# Shear modulus, minimum optical phonon frequency, elastic constant C44 and elastic constant C33 across crystals that contain cobalt

The following table gives shear modulus, minimum optical phonon frequency, elastic constant C44 and elastic constant C33 for 10 crystals that contain cobalt. The values were obtained from MACE-MPA-0 calculations performed with MACE 0.3.16.

| crystal | shear modulus (GPa) | min. optical phonon at Γ (cm⁻¹) | C44 (GPa) | C33 (GPa) |
|---|---|---|---|---|
| CdCoO2 (R3m) | 21.5 | 60 | 11.49 | 197.3 |
| ScCoBC (P4mm) | 54.8 | 89 | 17.08 | 350.1 |
| Li4In2CoCu (R3m) | 28.7 | 70 | 24.97 | 103.7 |
| Co3Ni2Si10 (R-3m) | 64.2 | 63 | 56.23 | 303.8 |
| Co2PdIrSi8 (P4/mmm) | 37.6 | 67 | 56.88 | 198.1 |
| CoCu2Pt (P4mm) | 72.3 | 100 | 102.92 | 203.0 |
| Co2NiRu (R3m) | 118.6 | 92 | 107.69 | 403.6 |
| FeCo2Ni4Pt (P4mm) | 95.9 | 113 | 125.97 | 285.9 |
| CoNi6Cu (P4/mmm) | 94.2 | 145 | 129.81 | 273.8 |
| Co4Ir (I4/mmm) | 118.1 | 100 | 149.23 | 299.6 |

- The minimum optical phonon frequency ranges from 60 cm⁻¹ for CdCoO2 to 145 cm⁻¹ for CoNi6Cu.
- As a rule, though not without exception, the crystals with a higher minimum optical phonon frequency also show a higher elastic constant C44.
- The tendency does not hold for ScCoBC and Co3Ni2Si10. Although ScCoBC has a higher minimum optical phonon frequency (89 cm⁻¹, against 63 cm⁻¹ for Co3Ni2Si10), its elastic constant C44 of 17.08 GPa is lower than the 56.23 GPa of Co3Ni2Si10.